For 13 crystals that contain bromine, the mean nearest-neighbour distance and density of states near the Fermi level were calculated at the vdW-DF-cx level using SIESTA. The results are collected in the following table.

| crystal | structure | mean nearest-neighbour distance (Å) | DOS within 0.2 eV of the Fermi level (states/eV per atom) |
|---|---|---|---|
| WMoP2Br2 | P-6m2 | 2.5526 | 0.947 |
| WMoBr2N2 | P-6m2 | 2.3651 | 0.700 |
| VMoBr6 | P-31m | 2.5407 | 0.603 |
| Ta4CBr | P4mm | 2.4932 | 0.748 |
| YBr | P-3m1 | 2.8982 | 1.322 |
| CoSBr | Pmmn | 2.2881 | 0.295 |
| AlCuBrN | R3m | 2.0690 | 0.393 |
| ScVBr6 | P-31m | 2.5547 | 0.744 |
| VInP2Br2 | P-6m2 | 2.6230 | 0.588 |
| NbSbBr | P3m1 | 2.7573 | 0.693 |
| YCBr | C2/m | 2.1849 | 0.269 |
| AlAuBrN | R3m | 2.1466 | 0.450 |
| NiSBr | Pmmn | 2.2922 | 0.584 |

As a rule, though not without exception, a crystal with a larger mean nearest-neighbour distance also has a higher density of states near the Fermi level. An exception: VInP2Br2 has a larger mean nearest-neighbour distance than Ta4CBr (2.6230 Å and 2.4932 Å), but the density of states near the Fermi level of VInP2Br2, 0.588 states/eV per atom, is lower than that of Ta4CBr, 0.748 states/eV per atom. At one end of the density of states near the Fermi level range stands YBr with 1.322 states/eV per atom. At the other end stands YCBr with 0.269 states/eV per atom.